# Calculated volume per atom, degree of spin polarisation near the Fermi level and lattice parameter c of crystals of space group I4/m that contain oxygen

For 9 crystals of space group I4/m that contain oxygen, the table gives the volume per atom, degree of spin polarisation near the Fermi level and lattice parameter c. These are calculated values, obtained with PBE in the unnamed code.

| crystal | volume per atom (Å³) | degree of spin polarisation (%) | c (Å) |
|---|---|---|---|
| Sr2RuSnO6 | 13.16 | 99.78 | 8.18 |
| Sr2ZrRuO6 | 13.25 | 98.97 | 8.16 |
| Sr2HfRuO6 | 13.17 | 99.17 | 8.15 |
| Ca2TaRuO6 | 12.14 | 93.45 | 7.99 |
| Sr2RuGeO6 | 12.02 | 98.13 | 7.95 |
| AlRuBi2O6 | 11.77 | 88.23 | 7.92 |
| Sr2TiRuO6 | 12.26 | 82.68 | 7.91 |
| La2AlRuO6 | 11.87 | 92.46 | 7.88 |
| Sc2AlRuO6 | 10.39 | 95.42 | 7.42 |

Of all entries, Sr2RuSnO6 has the highest degree of spin polarisation near the Fermi level (99.78 %) and Sr2TiRuO6 has the lowest degree of spin polarisation near the Fermi level (82.68 %). By and large, the lattice parameter c and the degree of spin polarisation near the Fermi level rise together here: where the lattice parameter c is larger, the degree of spin polarisation near the Fermi level is usually higher too.

The trend does not hold for AlRuBi2O6 compared with Sc2AlRuO6. Although AlRuBi2O6 has the larger lattice parameter c, 7.92 Å against 7.42 Å, its degree of spin polarisation near the Fermi level of 88.23 % is lower than the 95.42 % of Sc2AlRuO6. Consider Sr2TiRuO6 82.68 %, Sr2ZrRuO6 98.97 %, Sr2HfRuO6 99.17 %. Only one element differs between neighbours, moving down a group, and the degree of spin polarisation near the Fermi level grows at each step.